**Elastic constant C11, elastic constant C13 and elastic constant C44 of crystals that contain zirconium**

Using SevenNet 0.13.0 with SevenNet-0, we computed the elastic constant C11, elastic constant C13 and elastic constant C44 of 11 crystals that contain zirconium, and the table reports the results.

| crystal | structure | C11 (GPa) | C13 (GPa) | C44 (GPa) |
|---|---|---|---|---|
| ZrTiN2 | P4/mmm | 418 | 125 | 75.6 |
| ZrVN2 | P4/mmm | 399 | 177 | 44.2 |
| Zr3HfN4 | P4/mmm | 392 | 167 | 75.7 |
| Zr3CN2 | P-3m1 | 382 | 171 | 125.6 |
| SrZrAl2O6 | P4/mmm | 337 | 125 | 110.2 |
| ZrSi2C3 | P6_3mc | 312 | 125 | 36.0 |
| ZrAl2PbO6 | P4/mmm | 311 | 131 | 103.1 |
| Ba2ZrHfO6 | P4/mmm | 296 | 88 | 85.7 |
| ZrHf2CN | R3m | 292 | 126 | 35.9 |
| Ba2ZrTaO6 | P4/mmm | 289 | 89 | 63.2 |
| ZrAlCuAg | P4mm | 87 | 87 | 49.2 |

The elastic constant C44 does not follow the elastic constant C11 in any evident way here. Although the elastic constant C11 of Ba2ZrHfO6 (296 GPa) is close to that of ZrHf2CN (292 GPa), their elastic constants C44 differ clearly, at 85.7 GPa and 35.9 GPa.